Below, 15 crystals of space group Pnma are compared by their minimum optical phonon frequency, mean nearest-neighbour distance, transverse speed of sound and entropy at 298 K. Every entry is a calculated result, obtained with PBEsol in VASP.

| crystal | min. optical phonon at Γ (cm⁻¹) | mean nearest-neighbour distance (Å) | transverse speed of sound (km/s) | entropy at 298 K (J/(K·mol of atoms)) |
|---|---|---|---|---|
| BaBr2 | 28 | 3.2375 | 1.451 | 49.6 |
| LaCu | 43 | 2.7560 | 1.430 | 46.3 |
| Sr2Sn | 50 | 3.3458 | 1.819 | 47.6 |
| TiCu | 53 | 2.5513 | 2.651 | 33.1 |
| TaPtSi | 59 | 2.4645 | 2.357 | 32.8 |
| Mg2Ge | 61 | 2.7060 | 2.720 | 32.6 |
| LaSi | 79 | 2.8003 | 2.748 | 34.3 |
| TaPdSi | 84 | 2.4842 | 2.752 | 30.2 |
| HfFeSi | 104 | 2.4362 | 3.183 | 26.8 |
| NbPdSi | 108 | 2.4959 | 3.285 | 27.7 |
| HfNiSi | 109 | 2.4449 | 3.298 | 27.6 |
| TiCoSi | 130 | 2.3693 | 4.267 | 22.8 |
| ZrNiSi | 143 | 2.4593 | 3.967 | 25.7 |
| ZrSi | 150 | 2.5886 | 4.173 | 23.5 |
| MoP | 163 | 2.4485 | 4.102 | 22.7 |

The transverse speed of sound and the minimum optical phonon frequency tend to increase together. The tendency does not hold for TiCoSi and MoP: TiCoSi has the higher transverse speed of sound, 4.267 km/s against 4.102 km/s, but a lower minimum optical phonon frequency, 130 cm⁻¹ against 163 cm⁻¹.

The transverse speed of sound ranges from 1.430 km/s for LaCu to 4.267 km/s for TiCoSi. The mean transverse speed of sound is 3.337 km/s for the 9 crystals that contain silicon. It is 2.362 km/s for all other crystals in the table.